# The effective electron mass, band gap and formation energy of crystals of space group C2

The values in the table below are the effective electron mass, band gap and formation energy of 14 crystals of space group C2, calculated with r2SCAN using VASP.

```
crystal	electron mass (mₑ)	band gap (eV)	formation energy (eV/atom)
La3YTa2Nb2O16	2.81	4.2	-3.53
Y3Ta2Al3O14	1.83	4.0	-3.39
Li4ZrTiO6	1.10	3.4	-2.97
K2GePbO4	1.24	3.3	-1.73
Zr3HfSe2S6	0.23	0.5	-1.63
Sc3InB2N6	0.44	0.9	-0.90
Mg4Hg2Te4SeS	0.16	1.4	-0.83
Mg2Ag4GeSnSe8	0.13	0.8	-0.57
Al3GaOs2	0.55	0.6	-0.55
ScGa2In3N6	0.15	1.4	-0.35
Mg2Ge2SbAs2P	0.13	1.1	-0.30
Zn2Ge2As3P	0.06	0.9	-0.24
Ge3Sn3N8	0.14	1.0	0.05
Si3Ge5Sn2C10	0.35	1.5	0.25
```

The largest effective electron mass belongs to La3YTa2Nb2O16 and the smallest effective electron mass belongs to Zn2Ge2As3P, with values of 2.81 mₑ and 0.06 mₑ. The formation energy tends to move opposite to the effective electron mass, in the sense that crystals whose effective electron mass is larger mostly have a lower formation energy. Not every pair fits, though. Si3Ge5Sn2C10 has an effective electron mass of 0.35 mₑ and Mg2Ag4GeSnSe8 one of 0.13 mₑ, so Si3Ge5Sn2C10 is the one with the larger effective electron mass, and still its formation energy of 0.25 eV/atom is higher than the -0.57 eV/atom of Mg2Ag4GeSnSe8. I also found Al3GaOs2 and Zr3HfSe2S6 running the other way. The effective electron mass of Al3GaOs2 is larger than that of Zr3HfSe2S6, 0.55 mₑ versus 0.23 mₑ, and yet the formation energy of Al3GaOs2 is higher, at -0.55 eV/atom versus -1.63 eV/atom. The mean effective electron mass is 1.75 mₑ for the 4 crystals that contain oxygen and 0.23 mₑ for all the others.